The table below lists the change in volume per atom, substitution energy and distance to the site's neighbours of 11 point defects in crystals that contain strontium, all calculated with PET-MAD-S 1.6 in UPET 0.3.1.

| crystal | crystal structure | defect | change in volume (%) | substitution energy (eV) | mean distance to neighbours (Å) |
|---|---|---|---|---|---|
| SrCd | CsCl type | Ba-doped, cell of 32 atoms | 0.90 | 0.026 | 3.557 |
| SrCaTi2O6 | I-42m | Ba-doped, cell of 40 atoms | 1.08 | 0.554 | 2.792 |
| SrTe | rock salt | Ba-doped, cell of 32 atoms | 1.06 | −0.089 | 3.428 |
| SrGa2 | P6/mmm | Ca-doped, cell of 24 atoms | −1.19 | 0.086 | 3.399 |
| SrTiO3 | cubic perovskite | La-doped, cell of 40 atoms | 0.25 | −1.140 | 2.720 |
| SrPdP | P6_3/mmc | S-doped, cell of 24 atoms | −0.25 | −0.858 | 2.473 |
| Sr3Ge2As4 | P2_1/c | P-doped, cell of 36 atoms | −0.47 | 0.020 | 2.316 |
| SrAlGeH | P3m1 | Hg-doped, cell of 72 atoms | 0.47 | 0.797 | 2.072 |
| SrAuSi3 | I4mm | As-doped, cell of 25 atoms | 1.44 | −0.061 | 2.679 |
| BaSrIn2O5 | Cc | La-doped, cell of 36 atoms | −0.74 | −1.311 | 2.646 |
| BaSr2Ti3O9 | P-3m1 | Zr-doped, cell of 30 atoms | 2.92 | −0.451 | 2.069 |

For this set of crystals, the distance to the site's neighbours neither rises nor falls in any recognisable way with the substitution energy. Of all the crystals here, Ba-doped SrCd has the largest distance to the site's neighbours (3.557 Å), while Zr-doped BaSr2Ti3O9 has the smallest (2.069 Å). We treat every defect as neutral and compute its energy for atoms exchanged with the pure elements.